You'll find 7 point defects in crystals that contain selenium listed below together with their distance to the site's neighbours and change in volume per atom, each calculated with PET-OMat-S+D3(BJ) using UPET.

```
crystal     crystal structure                                                               defect  mean distance to neighbours (Å)  change in volume (%)
Sn4SeS7                    Pm                                                              14.3% P                            2.608                 -4.75
GaInTeSe                 P3m1                                                             8.33% As                            2.456                 -1.22
WSeS                    P-6m2                                           Nb-doped, cell of 24 atoms                            2.462                  0.13
Sn2Se3S                  P3m1                                                               25% Bi                            2.854                  0.32
Ga4SeS3                  P3m1  I-doped, −2.4% biaxial strain in the (0001) plane, cell of 32 atoms                            2.724                  1.05
GaIn3Se2S2                R3m                                           Bi-doped, cell of 32 atoms                            2.904                  1.63
WMoSeS3                  P3m1                                                             16.7% Bi                            2.969                  4.91
```

The table suggests that the distance to the site's neighbours tends to be larger in crystals whose change in volume per atom is larger, at least as a rule. Take GaInTeSe with 8.33% As and Sn4SeS7 with 14.3% P, which do not fit: the change in volume per atom of GaInTeSe with 8.33% As is larger (-1.22 %, against -4.75 % for Sn4SeS7 with 14.3% P), whilst its distance to the site's neighbours is smaller (2.456 Å, against 2.608 Å). Of all the crystals here, WMoSeS3 with 16.7% Bi has the largest distance to the site's neighbours (2.969 Å) and GaInTeSe with 8.33% As the smallest (2.456 Å).